Crystals that contain zinc: formation energy and band gap

For 18 crystals that contain zinc, the table gives the formation energy and band gap obtained from PBE calculations in VASP.

| crystal | structure | formation energy (eV/atom) | band gap (eV) |
|---|---|---|---|
| Ca10ZnCdO12 | C2/m | -2.654 | 3.018 |
| Mg2ZnO3 | Cmc2_1 | -2.259 | 2.496 |
| MgZn3Sn2O8 | Pm | -1.674 | 1.321 |
| Zn2CdCuO4 | Amm2 | -0.995 | 0.000 |
| ZnCuPb2O4 | P4/mmm | -0.862 | 0.000 |
| ZnS | wurtzite | -0.802 | 2.079 |
| Zn5Te4S | R3m | -0.487 | 0.491 |
| ZnS | rock salt | -0.486 | 0.000 |
| Zn3AlPt3Si | Amm2 | -0.465 | 0.000 |
| K4ZnAsP | R3m | -0.435 | 0.816 |
| Zn2HgTe3 | Imm2 | -0.357 | 0.294 |
| ZnCo3Si5 | P3m1 | -0.344 | 0.000 |
| ZnNiAgPd | Cm | -0.080 | 0.000 |
| Mn3Zn2Co6Sb | P-3m1 | -0.050 | 0.000 |
| Zn3Au | R-3m | -0.048 | 0.000 |
| Zn2Cu3 | R-3m | -0.008 | 0.000 |
| ZnSnN2 | P-4m2 | 0.051 | 0.000 |
| Zn3Sb2P4 | P-43m | 0.176 | 0.000 |

In general, a larger band gap goes with a lower formation energy in this table. With a band gap of 0.816 eV, K4ZnAsP exceeds Zn2CdCuO4 (0.000 eV) in this respect, yet the formation energy of K4ZnAsP, -0.435 eV/atom, is higher than that of Zn2CdCuO4, -0.995 eV/atom. Of all entries, Zn3Sb2P4 shows the highest formation energy and Ca10ZnCdO12 the lowest, with 0.176 eV/atom and -2.654 eV/atom respectively. Of the entries, 5 contain oxygen, and their mean formation energy is -1.689 eV/atom, compared with -0.257 eV/atom for the remaining crystals.